Values of surface energy and density of states near the Fermi level are given for 12 films that contain silicon. They were obtained from PBE calculations run in Quantum ESPRESSO.

```
crystal            crystal structure    film  surface energy (J/m²)  DOS within 0.2 eV of the Fermi level (states/eV per atom)
Ni2SiGe(010)                  P2_1/m   6.8 Å                   1.58                                                      0.446
W3MoSi8(010)                    Immm   7.9 Å                   2.40                                                      0.631
Ni2PtSi6(11-20)                P-3m1   3.9 Å                   1.13                                                      0.388
TiTaSi4(100)                    Amm2   5.3 Å                   1.90                                                      0.655
Pt2Si(100)                    I4/mmm  11.9 Å                   1.53                                                      0.392
Ti2GaSi(010)                  Pmc2_1  15.3 Å                   2.13                                                      0.941
Zr3VRu3Si2(10-10)              P-62m  22.9 Å                   2.54                                                      0.762
SiC(001)                   rock salt  16.2 Å                   1.29                                                      0.218
LuSi2(11-20)                  P6/mmm  10.2 Å                   0.57                                                      0.340
NbSi2(0001)                   P6_222  11.0 Å                   2.28                                                      0.782
CoNiSi2(010)                  Pmc2_1  11.6 Å                   2.89                                                      0.501
NiPtSi2(010)                  Pmc2_1  11.7 Å                   1.97                                                      0.506
```

The density of states near the Fermi level is highest for Ti2GaSi(010) and lowest for SiC(001), at 0.941 states/eV per atom and 0.218 states/eV per atom respectively. A higher density of states near the Fermi level mostly goes with a higher surface energy in these crystals. Counter to this, Ti2GaSi(010) combines a higher density of states near the Fermi level than CoNiSi2(010) (0.941 states/eV per atom against 0.501 states/eV per atom) with a lower surface energy (2.13 J/m² against 2.89 J/m²).